Calculated values: mean nearest-neighbour distance, effective electron mass and band gap of crystals that contain oxygen

For 13 crystals that contain oxygen I calculated mean nearest-neighbour distance, effective electron mass and band gap with rev-vdW-DF2. The runs were done in VASP, and the results are in the table.

```
crystal     structure  mean nearest-neighbour distance (Å)  electron mass (mₑ)  band gap (eV)
H2SO4      P2_12_12_1                                1.207               0.567            6.0
PbZrO3           P4mm                                2.150               0.331            2.2
NbSn2BiO6          R3                                2.076               1.208            2.0
BaO         rock salt                                2.764               0.504            2.0
MgHfO3           P4mm                                2.017               0.396            2.0
SnO2        CdI2 type                                2.116               0.265            1.7
LaScO3          P-6m2                                2.224               0.554            1.5
GeSn3O4          P2_1                                2.049               0.394            1.5
MgGe2SnO4          Cm                                1.973               0.423            1.3
AgNO2            Imm2                                1.505               1.590            1.2
CrWO6            Amm2                                1.721               0.541            1.0
Na2HfSnO4          Cm                                2.124               0.431            0.6
Zn5Ge3O8           Cm                                1.988               0.175            0.4
```

The effective electron mass of AgNO2 is the largest in the set (1.590 mₑ), and that of Zn5Ge3O8 is the smallest (0.175 mₑ). There is no discernible trend of effective electron mass with mean nearest-neighbour distance among these entries.